# Calculated transverse speed of sound, mean nearest-neighbour distance and longitudinal speed of sound of crystals that contain tantalum

Below are 10 crystals that contain tantalum with their transverse speed of sound, mean nearest-neighbour distance and longitudinal speed of sound, each calculated with PBE using the unnamed plane-wave code.

```
crystal,structure,transverse speed of sound (km/s),mean nearest-neighbour distance (Å),longitudinal speed of sound (km/s)
TaAgS3,R3c,1.716,2.36,3.868
TaV2,cubic Laves,1.916,2.67,4.889
Ti3Ta3Cu2Ru4,P-3m1,2.464,2.68,5.184
TaIrO4,Cmmm,2.616,2.02,5.737
TaAs,I4_1md,2.871,2.62,5.056
Ta2AsP,Pc,3.093,2.56,5.394
LiTaO3,R3c,3.369,1.95,5.639
K2TaBiO6,P4/mmm,3.704,2.20,5.950
ZrTaN2,P-3m1,4.101,2.25,6.882
TiTaN2,P-3m1,4.411,2.18,7.360
```

No crystal here exceeds TiTaN2 in transverse speed of sound (4.411 km/s), and none falls below TaAgS3 (1.716 km/s). As a rule, the transverse speed of sound is higher where the longitudinal speed of sound is higher, with some exceptions. TaIrO4 runs against this trend. Its longitudinal speed of sound is higher than that of Ta2AsP (5.737 km/s against 5.394 km/s), yet its transverse speed of sound is lower (2.616 km/s against 3.093 km/s).